# Density and effective electron mass of crystals that contain gallium

This entry covers 8 crystals that contain gallium. Their density and effective electron mass were calculated with TM, using VASP. The mean atomic mass needs no calculation. The formula fixes it.

| crystal | structure | density (g/cm³) | mean atomic mass (u) | electron mass (mₑ) |
|---|---|---|---|---|
| TiZnGaIr | F-43m | 10.9 | 93.80 | 1.694 |
| Al2GaSb2P | Imm2 | 4.3 | 66.36 | 0.206 |
| Mg2GaAgTe4 | I-42m | 4.9 | 92.08 | 0.158 |
| Sr3Ga2O6 | I4/mmm | 5.5 | 45.30 | 0.342 |
| SrTiGaIr | F-43m | 9.3 | 99.36 | 0.945 |
| Ga2CuPS2 | I-4m2 | 4.3 | 49.68 | 0.164 |
| LiGaC | half-Heusler | 4.9 | 29.56 | 0.292 |
| ScGa5N6 | P3m1 | 5.5 | 39.80 | 0.190 |

The largest effective electron mass here is 1.694 mₑ, for TiZnGaIr. The smallest is 0.158 mₑ, for Mg2GaAgTe4. The density and the effective electron mass tend to rise together. Some crystals do not follow this. Compare Mg2GaAgTe4 with Al2GaSb2P. The density of Mg2GaAgTe4 is higher, at 4.9 g/cm³ versus 4.3 g/cm³. Its effective electron mass, at 0.158 mₑ versus 0.206 mₑ, is smaller all the same. One more exception comes from ScGa5N6 and LiGaC. Although the density of ScGa5N6 is higher at 5.5 g/cm³, compared with 4.9 g/cm³ for LiGaC, the effective electron mass of ScGa5N6 is smaller at 0.190 mₑ, compared with 0.292 mₑ for LiGaC.